For 12 films that contain oxygen, the electron affinity and band gap given here were calculated with HSEsol, using VASP. The crystal structures had been relaxed with r2SCAN before these calculations were performed.

<table>
<tr><th>crystal</th><th>crystal structure</th><th>film</th><th>electron affinity (eV)</th><th>band gap (eV)</th></tr>
<tr><td>Li2TiO3(010)</td><td>C2/c</td><td>4.3 Å</td><td>3.3</td><td>3.8</td></tr>
<tr><td>MgZnO2(001)</td><td>I4_1/amd</td><td>6.4 Å</td><td>2.7</td><td>2.8</td></tr>
<tr><td>Ta2O5(110)</td><td>C2/c</td><td>9.1 Å</td><td>3.2</td><td>4.4</td></tr>
<tr><td>HfTiO4(100)</td><td>I-4m2</td><td>3.9 Å</td><td>3.0</td><td>5.3</td></tr>
<tr><td>CdO(11-20)</td><td>wurtzite</td><td>7.3 Å</td><td>5.0</td><td>1.8</td></tr>
<tr><td>ZrTiO4(010)</td><td>P2_1/m</td><td>5.8 Å</td><td>3.0</td><td>5.7</td></tr>
<tr><td>GeO2(0001)</td><td>P3_221</td><td>11.4 Å</td><td>4.2</td><td>5.5</td></tr>
<tr><td>Sc2HfGeO7(010)</td><td>Cm</td><td>8.8 Å</td><td>2.3</td><td>5.6</td></tr>
<tr><td>Y2O3(0001)</td><td>P-3m1</td><td>11.6 Å</td><td>1.9</td><td>5.6</td></tr>
<tr><td>SrBiIO2(100)</td><td>Cmcm</td><td>11.7 Å</td><td>4.3</td><td>2.6</td></tr>
<tr><td>CaTiO3(001)</td><td>Pnma</td><td>10.7 Å</td><td>3.0</td><td>4.2</td></tr>
<tr><td>LiGaPb2O6(10-10)</td><td>P-31m</td><td>14.0 Å</td><td>6.2</td><td>1.3</td></tr>
</table>

Of all entries, the electron affinity is largest for LiGaPb2O6(10-10) and smallest for Y2O3(0001), the values being 6.2 eV and 1.9 eV respectively. Taken as a whole, the data suggest that a larger band gap is usually accompanied by a smaller electron affinity.

An exception is GeO2(0001) compared with MgZnO2(001): its band gap is larger, 5.5 eV against 2.8 eV, yet its electron affinity, 4.2 eV, is larger than the 2.7 eV of MgZnO2(001). For GeO2(0001) and Y2O3(0001) the band gap is nearly identical (5.5 eV and 5.6 eV), while the electron affinity differs noticeably (4.2 eV and 1.9 eV).